Table of formation energy, Poisson's ratio and transverse speed of sound for crystals that contain zirconium

This table gives 12 crystals that contain zirconium with their formation energy, Poisson's ratio and transverse speed of sound, calculated in SevenNet with SevenNet-0.

| crystal | formation energy (eV/atom) | Poisson's ratio | transverse speed of sound (km/s) |
|---|---|---|---|
| Zr3Nb3Hg2 (R-3) | 0.0220 | 0.420 | 1.384 |
| ZrHfMn4 (P6_3mc) | -0.2380 | 0.437 | 1.533 |
| ZrHfWMo3 (R3m) | -0.2633 | 0.410 | 1.849 |
| Zr4Pt3RuSi4 (Pm) | -1.1031 | 0.379 | 2.203 |
| ZrTaSi2Ge2 (C2) | -0.4468 | 0.338 | 2.544 |
| ZrNbW2C4 (C2/m) | -0.3445 | 0.391 | 2.576 |
| ZrTiMoN3 (P3m1) | -1.2043 | 0.391 | 2.825 |
| ZrTi2NiSi4 (Pm) | -0.6723 | 0.341 | 3.065 |
| ZrHfTiN3 (Imm2) | -1.7565 | 0.332 | 3.497 |
| ZrTiVN3 (P-3m1) | -1.4189 | 0.351 | 3.552 |
| Zr2SiN4 (Cc) | -1.2684 | 0.302 | 3.651 |
| Zr6C5N (P-3m1) | -1.0232 | 0.254 | 4.585 |

Formation energy is highest for Zr3Nb3Hg2 (0.0220 eV/atom) and lowest for ZrHfTiN3 (-1.7565 eV/atom). On the whole, transverse speed of sound runs against formation energy: the higher the formation energy, the lower the transverse speed of sound, with exceptions.

Zr6C5N and ZrHfTiN3 go against this: Zr6C5N has the higher formation energy (-1.0232 eV/atom against -1.7565 eV/atom) but the higher transverse speed of sound (4.585 km/s against 3.497 km/s). ZrNbW2C4 and Zr4Pt3RuSi4 give another counterexample. The formation energy of ZrNbW2C4, -0.3445 eV/atom, is higher than the -1.1031 eV/atom of Zr4Pt3RuSi4, while the transverse speed of sound of ZrNbW2C4, 2.576 km/s, is higher than the 2.203 km/s of Zr4Pt3RuSi4.